Nitrogen vacancies: maximum shift of a host atom and defect formation energy

The table lists 8 nitrogen vacancies with their maximum shift of a host atom and defect formation energy. I calculated all values with PBEsol in Quantum ESPRESSO.

| crystal | crystal structure | defect | max. shift of a host atom (Å) | defect formation energy (eV) |
|---|---|---|---|---|
| Al3InN4 | P3m1 | N vacancy (site 1 of 8), cell of 47 atoms | 0.309 | 4.6 |
| Sc5InN6 | P2/m | N vacancy (site 4 of 4), cell of 23 atoms | 0.076 | 4.0 |
| HfMoCN | P3m1 | N vacancy, cell of 35 atoms | 0.030 | 3.8 |
| HfTiN2 | P4/mmm | N vacancy (next to 4 Hf and 2 Ti), cell of 31 atoms | 0.064 | 3.6 |
| ScTiN2 | R-3m | N vacancy, cell of 27 atoms | 0.108 | 3.5 |
| Ti2CN | Amm2 | N vacancy (site 3 of 3), cell of 23 atoms | 0.093 | 3.1 |
| Ti4NbN5 | C2/m | N vacancy (next to 1 Nb and 5 Ti), cell of 29 atoms | 0.090 | 2.7 |
| VMo3N4 | P-3m1 | N vacancy (next to 6 Mo), cell of 31 atoms | 0.057 | 1.8 |

The N vacancy in Al3InN4 has the largest maximum shift of a host atom here (0.309 Å), while the N vacancy in HfMoCN has the smallest (0.030 Å). Sorting by maximum shift of a host atom does not bring the defect formation energy into any recognisable order.